# Crystals that contain bismuth: bulk modulus, elastic constant C44 and formation energy

We ran r2SCAN calculations in the unnamed code for 6 crystals that contain bismuth and report their bulk modulus, elastic constant C44 and formation energy in the following table.

| crystal | structure | bulk modulus (GPa) | C44 (GPa) | formation energy (eV/atom) |
|---|---|---|---|---|
| VFeBi | half-Heusler | 153 | 16.41 | 0.341 |
| BiVO4 | P4/nbm | 136 | 54.75 | -2.061 |
| ThBiTe | P4/nmm | 70 | 30.44 | -1.078 |
| DyPtBi | half-Heusler | 76 | 49.14 | -0.977 |
| InBi | zinc blende | 36 | 21.72 | -0.084 |
| Li2MgBi | P4/mmm | 33 | 24.22 | -0.391 |

In most cases, the crystal with the higher formation energy has the lower elastic constant C44. Against the tendency, the elastic constant C44 of DyPtBi is higher than that of ThBiTe (49.14 GPa against 30.44 GPa), even though DyPtBi has the higher formation energy (-0.977 eV/atom against -1.078 eV/atom). At the top of the range in formation energy sits VFeBi with 0.341 eV/atom, and at the bottom BiVO4 with -2.061 eV/atom.